# Crystals that contain indium: density, maximum zone-centre phonon frequency without LO shift and volume per atom

MACE was used to calculate density, maximum zone-centre phonon frequency without LO shift and volume per atom at the MACE-MPA-0 level for 9 crystals that contain indium, and the table reports the values obtained. The mean atomic mass follows from the chemical formula and is therefore not an output of the calculations.

```
crystal     structure  density (g/cm³)  max. phonon at Γ, no LO shift (cm⁻¹)  mean atomic mass (u)  volume per atom (Å³)
InCu2Sb          Pmma             7.77                                 213.0                    91                 19.44
SrGaIn           Pnma             5.56                                 158.8                    91                 27.10
Ti4AlInO2       P-6m2             5.56                                 377.6                    46                 13.63
LaInRh2Pb        I4mm             9.36                                 192.4                   133                 23.64
In4TeSeS2        Fmm2             5.06                                 303.1                    91                 29.96
Ga5InAs2N8      P-42m             5.60                                 521.0                    45                 13.44
Sc4AlIn3N8         Pm             5.89                                 591.3                    41                 11.69
InAu3O2          Pmma            10.69                                 479.9                   123                 19.09
AlGa4InSb6       P3m1             5.17                                 291.5                    96                 30.79
```

Maximum zone-centre phonon frequency without LO shift ranges from 158.8 cm⁻¹ for SrGaIn to 591.3 cm⁻¹ for Sc4AlIn3N8. In general, where the volume per atom is larger, the maximum zone-centre phonon frequency without LO shift is lower. In4TeSeS2 and InCu2Sb deviate from this tendency. In4TeSeS2 has the larger volume per atom of the two (29.96 Å³ against 19.44 Å³), yet its maximum zone-centre phonon frequency without LO shift is higher than that of InCu2Sb (303.1 cm⁻¹ against 213.0 cm⁻¹). The volume per atom is almost equal for InCu2Sb (19.44 Å³) and InAu3O2 (19.09 Å³). The maximum zone-centre phonon frequency without LO shift, however, differs clearly: 213.0 cm⁻¹ against 479.9 cm⁻¹.